Mean nearest-neighbour distance and density of selected crystals of space group Pnma that contain sulfur

Using PBE within VASP, we calculated the mean nearest-neighbour distance and density of 12 crystals of space group Pnma that contain sulfur. The results are collected in the table. Values of the mean atomic mass follow from the formula of each crystal and are not calculation results.

```
crystal  mean atomic mass (u)  mean nearest-neighbour distance (Å)  density (g/cm³)
TaS                     106.5                               2.5132            11.12
PbAs2S4                  69.3                               2.4212             4.87
VS                       41.5                               2.3289             5.08
AgBiS                   116.3                               2.5512             6.60
CuSbS2                   62.4                               2.3526             4.86
Bi2S3                   102.8                               2.6666             6.42
NaAgS                    54.3                               2.5806             3.71
Na2S                     26.0                               2.7926             2.00
Sr2ZnS3                  56.1                               2.5721             3.88
CuBiS2                   84.2                               2.3890             6.20
TiSO5                    22.8                               1.5682             2.69
AgS                      70.0                               2.3470             5.30
```

The highest density in the table, 11.12 g/cm³, belongs to TaS, and the lowest, 2.00 g/cm³, to Na2S. The mean atomic mass generally follows the density, being higher in crystals whose density is higher. This tendency is not without exceptions. Although VS has the higher density (5.08 g/cm³ against 4.86 g/cm³ for CuSbS2), its mean atomic mass of 41.5 u is lower than that of CuSbS2, 62.4 u. Although the atoms of CuSbS2 are heavier, it is the less dense of the two because they occupy more space, with a volume per atom of 21.3 Å³ compared with 13.6 Å³ for VS. A slight overestimation of volume is typical of PBE, which leads to densities marginally below measured values.